For 10 crystals that contain oxygen, we compute the minimum direct gap, Debye temperature and longitudinal speed of sound with PBE, using VASP, and collect the results in the table below.

| crystal | structure | minimum direct gap (eV) | elastic Debye temperature (K) | longitudinal speed of sound (km/s) |
|---|---|---|---|---|
| TiSiN2O | Cc | 2.427 | 557 | 7.91 |
| Zr3GeO8 | C2/m | 2.151 | 608 | 7.73 |
| KLaZr2O6 | Fm-3m | 2.494 | 549 | 7.20 |
| SrLi2MgP2O8 | P-3 | 5.739 | 586 | 6.85 |
| Si2P2O | Cmc2_1 | 1.758 | 483 | 6.08 |
| Ba2TaInO6 | P4/mmm | 1.973 | 438 | 5.68 |
| ZnO | P4_2/mnm | 0.737 | 366 | 5.64 |
| Ba2LaNbO6 | Fm-3m | 3.114 | 355 | 5.51 |
| Ba2LaSbO6 | Fm-3m | 3.834 | 378 | 5.49 |
| Ti2GeO6 | C2 | 3.737 | 288 | 3.34 |

SrLi2MgP2O8 has the largest minimum direct gap in the table (5.739 eV), and ZnO has the smallest minimum direct gap (0.737 eV). In this table, the longitudinal speed of sound and the minimum direct gap show no clear relation.